On the shear modulus, Poisson's ratio, Debye temperature and maximum zone-centre phonon frequency without LO shift of crystals that contain scandium

The 10 crystals that contain scandium in the following table are characterised by their shear modulus, Poisson's ratio, Debye temperature and maximum zone-centre phonon frequency without LO shift, each value being the result of a calculation with MACE-MPA-0 in MACE.

```
crystal     structure  shear modulus (GPa)  Poisson's ratio  elastic Debye temperature (K)  max. phonon at Γ, no LO shift (cm⁻¹)
ScVSi2           Pmma                 14.8            0.435                            257                                   353
LaScTa2Se8         Cm                 15.2            0.309                            177                                   273
Sc3Mn3Sn2       P-6m2                 22.4            0.297                            244                                   197
Sc2AlGaSe6         R3                 26.6            0.263                            276                                   280
ScBi        rock salt                 34.1            0.261                            231                                   176
ScNbPb2O6        Amm2                 44.3            0.294                            333                                   696
Sc2AlCo        P4/mmm                 48.2            0.271                            433                                   259
MgSc4CdO8       F-43m                 59.8            0.306                            542                                   606
ScAgSi          P-62m                 62.4            0.239                            422                                   299
ScNb2VB4         Amm2                145.8            0.254                            726                                   736
```

The highest maximum zone-centre phonon frequency without LO shift in the table belongs to ScNb2VB4 and the lowest to ScBi, the two values being 736 cm⁻¹ and 176 cm⁻¹. The Debye temperature and the maximum zone-centre phonon frequency without LO shift tend to go together: where the Debye temperature is higher, the maximum zone-centre phonon frequency without LO shift is mostly higher as well. The tendency does not hold everywhere. Compared with ScVSi2, Sc2AlCo has the higher Debye temperature (433 K against 257 K) but a maximum zone-centre phonon frequency without LO shift that is lower, 259 cm⁻¹ against 353 cm⁻¹.